The table listed the density of states near the Fermi level and work function of 8 films with (010) faces that contain phosphorus, calculated with PBE in SIESTA. The geometries used here came from an earlier relaxation with PBEsol.

| crystal | crystal structure | film | DOS within 0.2 eV of the Fermi level (states/eV per atom) | work function (eV) |
|---|---|---|---|---|
| Ta2AsP(010) | Imm2 | 5.1 Å | 0.89 | 4.239 |
| MnFeP2(010) | Pmn2_1 | 15.5 Å | 0.71 | 4.666 |
| ScMnNi2P2(010) | Pmc2_1 | 13.7 Å | 0.66 | 2.715 |
| TaNbAsP(010) | Imm2 | 8.5 Å | 0.70 | 4.415 |
| Co3B2P(010) | – | 11 Å, P at the surface | 0.76 | 5.084 |
| TaWMoP3(010) | Amm2 | 9.7 Å | 0.66 | 4.214 |
| Co2W2BP(010) | Pmn2_1 | 11.7 Å | 0.84 | 4.853 |
| ZrP2(010) | Pnma | 7.0 Å | 0.30 | 4.198 |

The work function ranged from 2.715 eV for ScMnNi2P2(010) to 5.084 eV for Co3B2P(010). The table showed a tendency for crystals of larger work function to have a higher density of states near the Fermi level. The tendency did not hold for MnFeP2(010) and Ta2AsP(010). With a larger work function (4.666 eV against 4.239 eV), MnFeP2(010) nevertheless had the lower density of states near the Fermi level of the two (0.71 states/eV per atom against 0.89 states/eV per atom).